**Table of mean nearest-neighbour distance and maximum atomic spin moment for crystals of space group Pmmm that contain oxygen**

Listed below are the mean nearest-neighbour distance and maximum atomic spin moment of 13 crystals of space group Pmmm that contain oxygen, each computed at the PBE level with VASP.

| crystal | mean nearest-neighbour distance (Å) | max. spin moment of an atom (μB) |
|---|---|---|
| CaNiSO | 2.197 | 0.66 |
| TiNbMo2O8 | 1.990 | 0.26 |
| HfTiMo2O8 | 2.028 | 1.63 |
| Cr3SiO8 | 1.863 | 2.12 |
| HfTi2TaO8 | 2.014 | 0.26 |
| TiNbV2O8 | 1.973 | 1.30 |
| Cr3SnO8 | 1.930 | 2.17 |
| TiTa2NbO8 | 2.016 | 0.41 |
| HfTi2VO8 | 1.969 | 1.01 |
| Cr3GeO8 | 1.908 | 2.12 |
| ZnFeO2 | 2.164 | 3.47 |
| TaV3O8 | 1.972 | 1.37 |
| CoNiO2 | 2.096 | 2.40 |

Within this table, the maximum atomic spin moment could not be predicted from the mean nearest-neighbour distance. The mean maximum atomic spin moment was 0.81 μB among the 6 crystals that contain titanium and 2.04 μB among those that did not.

These results do not indicate whether every crystal can be made. Some of the structures exist only as theoretical proposals.